This table collects calculated lattice parameter a and net spin moment per atom for 9 crystals of space group Fd-3m that contain carbon. The method throughout is PBE, and the program is VASP. The mean atomic mass listed here follows from the formula alone and is not an output of the calculations.

```
crystal,mean atomic mass (u),a (Å),net moment per atom (μB)
Fe2CoMo3C,67.2,11.025,0.00
Mn3W3C,104.0,11.118,0.17
Ti3Fe3C,46.2,11.167,0.48
Co6Mo6C,72.4,10.848,0.12
Ni2Mo4C,73.3,11.279,0.00
Nb4Ni2C,71.6,11.731,0.00
Cr3Fe3C,47.9,10.505,0.19
V3FeCo2C,48.4,10.732,0.20
Ni2W4C,123.5,11.316,0.00
```

Of the crystals listed, 3 contain nickel. Their mean net spin moment per atom is 0.00 μB, while that of the others is 0.19 μB. The mean atomic mass and the net spin moment per atom tend to run in opposite directions here. Where the mean atomic mass is higher, the net spin moment per atom is mostly smaller. Mn3W3C and Fe2CoMo3C show an exception. The mean atomic mass is higher for Mn3W3C (104.0 u, against 67.2 u for Fe2CoMo3C), yet the net spin moment per atom of Mn3W3C is larger: 0.17 μB against 0.00 μB.